I ran PBEsol+D3(BJ) calculations in VASP 6.6.1 for 14 crystals that contain selenium, and the table collects the resulting volume per atom and minimum direct gap. Unlike the other columns, the mean atomic mass does not depend on the calculations. It is given by the formula.

| crystal | structure | mean atomic mass (u) | volume per atom (Å³) | minimum direct gap (eV) |
|---|---|---|---|---|
| MgSe | rock salt | 51.6 | 19.4 | 2.79 |
| Mg5TeSe4 | I-4m2 | 56.5 | 26.6 | 2.08 |
| Mg2ZnCdSeS3 | Cm | 50.2 | 22.3 | 2.08 |
| Al2TeSe | R3m | 65.1 | 26.1 | 1.16 |
| Zn5TeSe4 | I-4m2 | 77.0 | 22.7 | 1.10 |
| GaSe | P6_3/mmc | 74.3 | 23.1 | 0.91 |
| LiAlSe2 | R3m | 48.0 | 21.8 | 0.89 |
| ZnCd3Se4 | P-43m | 89.8 | 25.8 | 0.69 |
| CdSe | wurtzite | 95.7 | 27.4 | 0.59 |
| In2SeS | R3m | 85.2 | 26.0 | 0.49 |
| Cd5TeSe4 | I-4m2 | 100.6 | 28.4 | 0.43 |
| InSe | P6_3/mmc | 96.9 | 27.6 | 0.42 |
| In2TeSe | R3m | 109.1 | 30.1 | 0.27 |
| MgCdHgSe3 | P3m1 | 95.7 | 26.9 | 0.26 |

MgSe has the largest minimum direct gap, at 2.79 eV, while MgCdHgSe3 has the smallest, at 0.26 eV. Crystals with a larger minimum direct gap tend to have a lower mean atomic mass, though this is a tendency rather than a strict rule. The trend does not hold everywhere. Mg5TeSe4 has a larger minimum direct gap than LiAlSe2 (2.08 eV vs. 0.89 eV), and still its mean atomic mass (56.5 u) is higher than that of LiAlSe2 (48.0 u). Another exception shows up when Cd5TeSe4 is compared with MgCdHgSe3. The minimum direct gap of Cd5TeSe4 is larger, 0.43 eV against 0.26 eV, yet its mean atomic mass is higher: 100.6 u for Cd5TeSe4 and 95.7 u for MgCdHgSe3. Splitting the table helps here: the 4 crystals that contain magnesium average 1.80 eV in minimum direct gap, the others 0.69 eV.